Formation energy and minimum optical phonon frequency for crystals that contain silicon

The following values are calculated, not measured: formation energy and minimum optical phonon frequency for 12 crystals that contain silicon, obtained with PBEsol in GPAW.

| crystal | structure | formation energy (eV/atom) | min. optical phonon at Γ (cm⁻¹) |
|---|---|---|---|
| Tl2SiI5Br | I4mm | −0.620 | −28 |
| Si2GeSn | P3m1 | 0.131 | 56 |
| SrSiAs2 | I-42d | −0.606 | 68 |
| Si2GeSn | P-4m2 | 0.111 | 71 |
| Zr2SiGe | Pmmm | −0.662 | 89 |
| Si5Ge3 | P-43m | 0.020 | 92 |
| BePt2Si | Heusler | −0.510 | 92 |
| TaSi2 | P6_222 | −0.577 | 105 |
| YMoSi | P4/nmm | −0.587 | 133 |
| NiRuSi2 | P2_1 | −0.666 | 145 |
| CoNiSi4 | P4/mmm | −0.548 | 183 |
| SiC2 | P-3m1 | 0.389 | 192 |

I see no clear relation between the minimum optical phonon frequency and the formation energy in this table. The highest minimum optical phonon frequency in the table belongs to SiC2 (192 cm⁻¹), and the lowest to Tl2SiI5Br (−28 cm⁻¹).

For clarity, a negative value in the frequency column should be read as an imaginary frequency, which means the structure is not stable as given.